What follows is a table of mean nearest-neighbour distance and density for 8 crystals that contain tin, computed with rev-vdW-DF2 in VASP.

| crystal | structure | mean nearest-neighbour distance (Å) | density (g/cm³) |
|---|---|---|---|
| SnSe | P4/nmm | 2.890 | 5.97 |
| ZrSn3Se8 | P-3m1 | 2.725 | 5.73 |
| ZrSn2Se4S2 | P3m1 | 2.679 | 5.28 |
| SrSnBr2O2 | P4mm | 2.533 | 5.30 |
| MoSnSe2S2 | P2/m | 2.509 | 5.48 |
| FeSnS3 | R3m | 2.410 | 4.81 |
| BaSnF4 | P4/nmm | 2.344 | 5.28 |
| VSi2SnC2 | P3m1 | 2.052 | 4.98 |

There is a tendency for mean nearest-neighbour distance and density to rise together: where the mean nearest-neighbour distance is larger, the density is usually higher too. An exception shows up with ZrSn2Se4S2, whose mean nearest-neighbour distance of 2.679 Å is larger than that of MoSnSe2S2 (2.509 Å). Its density, 5.28 g/cm³, is nonetheless lower than the 5.48 g/cm³ of MoSnSe2S2. Splitting the table, the 4 crystals that contain selenium average 5.62 g/cm³ in density, and the others 5.09 g/cm³.